### Computed minimum direct gaps for a set of crystals of space group R3m

For 12 crystals of space group R3m, the minimum direct gaps were calculated with r2SCAN using Quantum ESPRESSO. The results are given in the table below. The geometries used here were taken from earlier relaxations with PBEsol. Unlike the other columns, the mean atomic mass was derived from the chemical formula rather than from the calculations.

| crystal | minimum direct gap (eV) | mean atomic mass (u) |
|---|---|---|
| CdZnS2 | 1.79 | 60.5 |
| CsLiTa2O6 | 2.88 | 59.8 |
| ZnS | 2.78 | 48.7 |
| K2TaNbO6 | 2.33 | 44.8 |
| SrTiO3 | 2.93 | 36.7 |
| KNbO3 | 3.48 | 36.0 |
| KBrO3 | 3.92 | 33.4 |
| MgZnO2 | 2.22 | 30.4 |
| LiNbO3 | 4.15 | 29.6 |
| KClO3 | 5.59 | 24.5 |
| Al2O3 | 4.84 | 20.4 |
| SiC | 3.39 | 20.0 |

The minimum direct gap ranged from 1.79 eV for CdZnS2 to 5.59 eV for KClO3. The mean atomic mass tended to be lower where the minimum direct gap was larger, with some exceptions. An exception was CsLiTa2O6, whose minimum direct gap of 2.88 eV exceeded the 2.22 eV of MgZnO2, while its mean atomic mass of 59.8 u was higher than the 30.4 u of MgZnO2. For the 3 crystals that contain zinc, the minimum direct gap averaged 2.26 eV. The other crystals averaged 3.72 eV. The crystals CsLiTa2O6 and SrTiO3 had nearly the same minimum direct gap (2.88 eV and 2.93 eV) but clearly different values of mean atomic mass (59.8 u and 36.7 u).